### Calculated energy above the bulk and band gap of sheets that contain gallium

We calculate the energy above the bulk and band gap of 11 sheets that contain gallium with PBE+D3(BJ), using Quantum ESPRESSO, and collect the results in the table below.

```
crystal            form  energy above the bulk (J/m²)  band gap (eV)
MgAlGaS4   single layer                          0.91          0.000
GaAsP2     single layer                          0.83          0.302
Ga2SbAs        3 layers                          0.76          0.000
GaAuS2         2 layers                          0.50          0.000
GaInO2         2 layers                          0.47          0.248
GaTlS2         2 layers                          0.39          0.418
GaTlTeSe       4 layers                          0.38          0.000
Ga3P3H2        2 layers                          0.37          0.553
GaIn3Se3S  single layer                          0.31          1.716
GaCuBr4        3 layers                          0.26          0.317
Ga4N3Cl3   single layer                          0.24          2.057
```

Crystals with a higher energy above the bulk mostly have a smaller band gap. The tendency does not hold for GaAsP2 and GaTlTeSe. With 0.83 J/m² against 0.38 J/m², GaAsP2 has the higher energy above the bulk, yet its band gap (0.302 eV) is larger than that of GaTlTeSe (0.000 eV).